### Results for sheets that contain chromium: electron affinity, mean nearest-neighbour distance, maximum atomic spin moment and layer spacing

The following table contains calculated electron affinity, mean nearest-neighbour distance, maximum atomic spin moment and layer spacing for 6 sheets that contain chromium. The calculations were done with r2SCAN+rVV10 in VASP.

<table>
<tr><th>crystal</th><th>electron affinity (eV)</th><th>mean nearest-neighbour distance (Å)</th><th>max. spin moment of an atom (μB)</th><th>layer spacing (Å)</th></tr>
<tr><td>CrClO</td><td>4.938</td><td>2.091</td><td>2.91</td><td>7.718</td></tr>
<tr><td>CrCl3</td><td>4.941</td><td>2.344</td><td>2.96</td><td>5.763</td></tr>
<tr><td>CrPS4</td><td>4.762</td><td>2.099</td><td>2.99</td><td>6.179</td></tr>
<tr><td>CrCoS2Br2</td><td>5.732</td><td>2.339</td><td>3.02</td><td>7.989</td></tr>
<tr><td>CrBr3</td><td>4.869</td><td>2.504</td><td>3.04</td><td>6.147</td></tr>
<tr><td>CrSBr</td><td>5.545</td><td>2.428</td><td>3.06</td><td>8.016</td></tr>
</table>

Looking at the maximum atomic spin moments and mean nearest-neighbour distances together, a larger maximum atomic spin moment is mostly accompanied by a larger mean nearest-neighbour distance. This does not hold for CrPS4 and CrCl3. Although the maximum atomic spin moment of CrPS4 is larger (2.99 μB compared with 2.96 μB), its mean nearest-neighbour distance of 2.099 Å is smaller than the 2.344 Å of CrCl3. In this set, the maximum atomic spin moment is largest for CrSBr and smallest for CrClO.